Results for films with (111) faces: work function and density of states near the Fermi level

Listed below are the calculated work function and density of states near the Fermi level of 7 films with (111) faces. All values come from LDA calculations carried out in Quantum ESPRESSO 7.5. Prior to the calculations, each crystal structure had been relaxed with r2SCAN.

| crystal | crystal structure | film | work function (eV) | DOS within 0.2 eV of the Fermi level (states/eV per atom) |
|---|---|---|---|---|
| TiNi3(111) | Cu3Au type | 6.2 Å | 5.2 | 0.936 |
| Al3Cu(111) | Cu3Au type | 9.0 Å | 4.2 | 0.383 |
| CdPt3(111) | Cu3Au type | 11.5 Å | 5.4 | 1.014 |
| Ni3Ge(111) | Cu3Au type | 10.2 Å | 5.2 | 1.118 |
| Ru2P(111) | antifluorite | 9.5 Å | 5.0 | 1.370 |
| HgPt3(111) | Cu3Au type | 11.6 Å | 5.6 | 1.034 |
| FeCo3(111) | Cu3Au type | 8.0 Å | 5.3 | 1.057 |

In this set of crystals, the density of states near the Fermi level does not follow the work function in any recognizable way. The density of states near the Fermi level is highest for Ru2P(111), at 1.370 states/eV per atom, and lowest for Al3Cu(111), at 0.383 states/eV per atom.